### Computed volume per atom, density, bulk modulus and transverse speed of sound of crystals of four elements

The table lists volume per atom, density, bulk modulus and transverse speed of sound for 12 crystals of four elements, calculated at the MACE-MPA-0 level with MACE.

| crystal | structure | volume per atom (Å³) | density (g/cm³) | bulk modulus (GPa) | transverse speed of sound (km/s) |
|---|---|---|---|---|---|
| SiGeSn2O8 | Imm2 | 10.7 | 6.0 | 190.99 | 4.0 |
| LuScAl2O6 | P-3m1 | 11.0 | 5.6 | 183.22 | 4.2 |
| ZrNbWC3 | P3m1 | 11.5 | 9.7 | 334.07 | 4.1 |
| Sr3Ti2RuO9 | P4/mmm | 12.4 | 5.4 | 168.47 | 3.9 |
| ScPb2SbO6 | P4/mmm | 13.8 | 8.1 | 142.29 | 3.1 |
| Nb3Co3Ru5Mo | Pmm2 | 14.3 | 10.2 | 226.07 | 2.7 |
| NiPd3Si2Ge2 | Pm | 14.9 | 8.1 | 128.92 | 2.6 |
| GaNiPdAs | Pmn2_1 | 15.3 | 8.4 | 102.80 | 2.1 |
| Al3Ga3As5N | Pmm2 | 21.3 | 4.4 | 72.88 | 2.6 |
| ZnCdSeS | Pmm2 | 24.8 | 4.8 | 52.10 | 2.0 |
| In4SbP2N | R3m | 25.8 | 5.3 | 61.48 | 1.9 |
| GaIn2Sb2P | I-4m2 | 30.6 | 5.2 | 49.67 | 2.1 |

A larger volume per atom tends to go with a lower bulk modulus. Counter to this, the bulk modulus of ZrNbWC3 (334.07 GPa) is higher than that of SiGeSn2O8 (190.99 GPa), although ZrNbWC3 has the larger volume per atom (11.5 Å³ against 10.7 Å³). Extremes of bulk modulus: ZrNbWC3 at 334.07 GPa and GaIn2Sb2P at 49.67 GPa. The mean bulk modulus is 75.12 GPa for the 3 crystals that contain gallium and 165.29 GPa for all others.